**Point defects in crystals that contain copper, calculated density of states near the Fermi level and maximum atomic spin moment**

Calculations with LDA in GPAW gave the density of states near the Fermi level and maximum atomic spin moment shown here. The set covers 7 point defects in crystals that contain copper.

\begin{tabular}{lrrrr}
\hline
crystal & crystal structure & defect & DOS within 0.4 eV of the Fermi level (states/eV per atom) & max. spin moment of an atom (μB) \\
\hline
CuC2S2N2 & – & Fe-doped, sheet, cell of 35 atoms & 0.339 & 0.823 \\
Al2CoCu & P4/mmm & Co-on-Al antisite, cell of 32 atoms & 0.524 & 0.898 \\
CoNiCu & P3m1 & Cu-on-Co antisite, cell of 27 atoms & 1.034 & 1.502 \\
Cu & fcc & 12.5\% V & 0.674 & 1.837 \\
AlCu & R-3m & Mn-doped, cell of 32 atoms & 0.356 & 2.008 \\
CrCuSe2 & R3m & Cr vacancy, cell of 27 atoms & 0.342 & 2.525 \\
NiCu9Pt2 & P4/mmm & 5.56\% Mn & 0.422 & 3.199 \\
\hline
\end{tabular}

The maximum atomic spin moment and the density of states near the Fermi level show no clear relation in this table. The density of states near the Fermi level is highest for the Cu-on-Co antisite in CoNiCu and lowest for Fe-doped CuC2S2N2. The two values are 1.034 states/eV per atom and 0.339 states/eV per atom.